**Point defects in crystals that contain tin: distance to the site's neighbours and density of states near the Fermi level**

For 9 point defects in crystals that contain tin, the distance to the site's neighbours and density of states near the Fermi level were calculated with PBEsol using the unnamed plane-wave code and are given below.

| crystal | crystal structure | defect | mean distance to neighbours (Å) | DOS within 0.4 eV of the Fermi level (states/eV per atom) |
|---|---|---|---|---|
| AgPd2Sn | P4/mmm | Au-doped, cell of 32 atoms | 2.8446 | 0.49 |
| CoCuSn4 | P4/mmm | Ni-doped, cell of 24 atoms | 2.6815 | 0.45 |
| Cu2AuPd6Sn3 | Pmmm | 12.5% Ga | 2.7921 | 0.45 |
| Ag4SnBi | F-43m | Si-doped, cell of 24 atoms | 3.2856 | 0.34 |
| AuSn | NiAs type | 6.25% Si | 2.6647 | 0.32 |
| CuAg5Sn2 | Pm | 12.5% Cd | 2.9039 | 0.28 |
| Si2Sn | C2/m | 8.33% As | 2.5904 | 0.18 |
| SiGe3Sn2 | P3m1 | 5.56% In | 2.5841 | 0.11 |
| Si2Ge7Sn | R3m | B-doped, cell of 30 atoms | 2.1338 | 0.10 |

A general tendency is observed for the distance to the site's neighbours and the density of states near the Fermi level to rise together. The tendency is not followed by CuAg5Sn2 with 12.5% Cd and Ni-doped CoCuSn4. Although the distance to the site's neighbours of CuAg5Sn2 with 12.5% Cd is larger (2.9039 Å against 2.6815 Å), its density of states near the Fermi level is lower than that of Ni-doped CoCuSn4 (0.28 states/eV per atom against 0.45 states/eV per atom). Values of distance to the site's neighbours extend from 2.1338 Å, calculated for B-doped Si2Ge7Sn, up to 3.2856 Å, calculated for Si-doped Ag4SnBi. Averaged over the 3 crystals that contain silver, the distance to the site's neighbours is 3.0114 Å, compared with 2.5744 Å for the rest of the table.